**Computed band gaps across crystals that contain indium**

For 11 crystals that contain indium, band gaps were calculated with GPAW 26.7.0 with local orbitals at the PBEsol level, and the results are collected below. Mean atomic masses were taken from the formulas, not from the calculations.

\begin{tabular}{lrr}
\hline
crystal & mean atomic mass (u) & band gap (eV) \\
\hline
ScInO3 (C2/m) & 41.6 & 2.80 \\
AlInP2 (Pmc2\_1) & 50.9 & 1.44 \\
AlIn2AsP2 (I-4m2) & 65.6 & 0.89 \\
Al2Ga5InAs8 (Cm) & 69.8 & 0.38 \\
InCo2Sb (P2\_1) & 88.6 & 0.00 \\
Al2In2Sb3As (Cmm2) & 90.5 & 0.26 \\
In2Sb2As3P (Pmm2) & 91.1 & 0.00 \\
In2SbP (R3m) & 95.6 & 0.00 \\
InAlSb2 (P-4m2) & 96.3 & 0.51 \\
YIn3 (Cu3Au type) & 108.3 & 0.00 \\
InGeSbTe4 (I-4m2) & 117.1 & 0.00 \\
\hline
\end{tabular}

As a rule, a larger band gap goes along with a lower mean atomic mass in this table. Against this trend, InAlSb2 has a larger band gap than InCo2Sb (0.51 eV and 0.00 eV), but its mean atomic mass of 96.3 u is higher than the 88.6 u of InCo2Sb. Band gaps calculated with PBEsol are usually smaller than measured ones. From calculations of this kind alone, it cannot be said whether every one of these crystals can be made. Some exist only on paper.